### Calculated elastic constant C44, density and bulk modulus for crystals that contain scandium

The table below lists the elastic constant C44, density and bulk modulus of 8 crystals that contain scandium, all calculated with AM05 in VASP 6.6.1.

```
crystal,structure,C44 (GPa),density (g/cm³),bulk modulus (GPa)
ScN,rock salt,169.32,4.38,211.7
ScPt3,Cu3Au type,136.98,17.03,227.4
ScRu,CsCl type,48.41,7.63,155.1
Mg3Sc,Cu3Au type,45.93,2.17,45.1
ScGa3,Cu3Au type,45.06,6.36,83.3
ScIn3,Cu3Au type,28.15,7.30,64.1
ScGaCu2O4,P-3m1,23.49,5.36,149.7
ScH2F,P4/mmm,13.63,1.80,55.8
```

Of all the entries, ScPt3 comes out with the highest bulk modulus (227.4 GPa) and Mg3Sc with the lowest bulk modulus (45.1 GPa). Crystals with a higher bulk modulus mostly show a higher elastic constant C44 as well, with some exceptions. One exception is ScGaCu2O4 against Mg3Sc: ScGaCu2O4 has the higher bulk modulus (149.7 GPa against 45.1 GPa), yet its elastic constant C44 is lower, at 23.49 GPa compared with 45.93 GPa.